Crystals that contain arsenic: calculated transverse speed of sound and volume per atom

We calculated the transverse speed of sound and volume per atom of 10 crystals that contain arsenic with LDA, using GPAW, and collect the results in the table below. Volumes obtained with LDA are usually slightly smaller than measured ones, which makes the densities slightly too high.

```
crystal            transverse speed of sound (km/s)  volume per atom (Å³)
InAsO4 (I4_1/a)                               2.939                  10.6
Li3As (P6_3/mmc)                              3.585                  15.2
In2BAsP2 (I-4m2)                              2.594                  20.2
AlGa2AsP2 (I-4m2)                             3.453                  20.8
Al2GaAs2P (I-4m2)                             3.365                  21.6
Ge3As4 (P-43m)                                2.445                  22.1
Ga3InAs4 (P-43m)                              2.650                  23.5
In4AsP3 (I-42m)                               2.530                  25.3
NaSnAs (P6_3mc)                               2.028                  25.8
BaAgAs (P6_3/mmc)                             2.267                  26.0
```

The volume per atom and the transverse speed of sound are inversely correlated: where the volume per atom is larger, the transverse speed of sound is usually lower. Comparing AlGa2AsP2 and InAsO4 shows a deviation from this behaviour, since AlGa2AsP2 combines a larger volume per atom (20.8 Å³ against 10.6 Å³) with a transverse speed of sound that is higher (3.453 km/s against 2.939 km/s). Separating the 3 crystals that contain gallium from the rest gives mean values of the transverse speed of sound of 3.156 km/s and 2.627 km/s, respectively. The highest transverse speed of sound in the table belongs to Li3As (3.585 km/s) and the lowest transverse speed of sound to NaSnAs (2.028 km/s).